For 20 crystals that contain hydrogen, the table gives the refractive index and minimum optical phonon frequency as calculated in VASP at the PBEsol level.

| crystal | structure | long-wavelength refractive index | min. optical phonon at Γ (cm⁻¹) |
|---|---|---|---|
| CdHF | half-Heusler | 2.28 | 229.49 |
| YInH6O6 | P-6 | 1.88 | 118.03 |
| NaHS | Pmc2_1 | 1.63 | 20.30 |
| Cs2HF | R-3m | 1.67 | 41.88 |
| ScHO2 | Pnma | 2.01 | 104.52 |
| MgHF | half-Heusler | 1.71 | 278.13 |
| AlHO2 | Pnma | 1.77 | 175.41 |
| KHF2 | R-3m | 1.31 | 132.06 |
| SrH2 | fluorite | 1.96 | 627.33 |
| K2HBrO | P2_1/m | 1.61 | 44.45 |
| K2HF | P4/mmm | 1.55 | 92.28 |
| LiNb2HO6 | R3 | 2.51 | −1418.53 |
| NaAgH2O2 | Pma2 | 2.00 | 23.47 |
| CaHF | half-Heusler | 1.71 | 262.49 |
| NaLiH4N2 | Fdd2 | 1.68 | −42.86 |
| LiSrH3 | cubic perovskite | 2.24 | 298.68 |
| CaH12Br2O6 | P321 | 1.66 | 63.16 |
| InHO2 | Pmn2_1 | 2.07 | 99.41 |
| Li2HIO | Pnma | 1.70 | 25.94 |
| YHO2 | Pnma | 1.89 | 74.55 |

The minimum optical phonon frequency ranges from −1418.53 cm⁻¹ for LiNb2HO6 to 627.33 cm⁻¹ for SrH2. Sorting the rows by refractive index leaves the minimum optical phonon frequency without any recognisable pattern. Negative values in the phonon table mark imaginary frequencies. Such a frequency shows that the structure, as given, is not stable.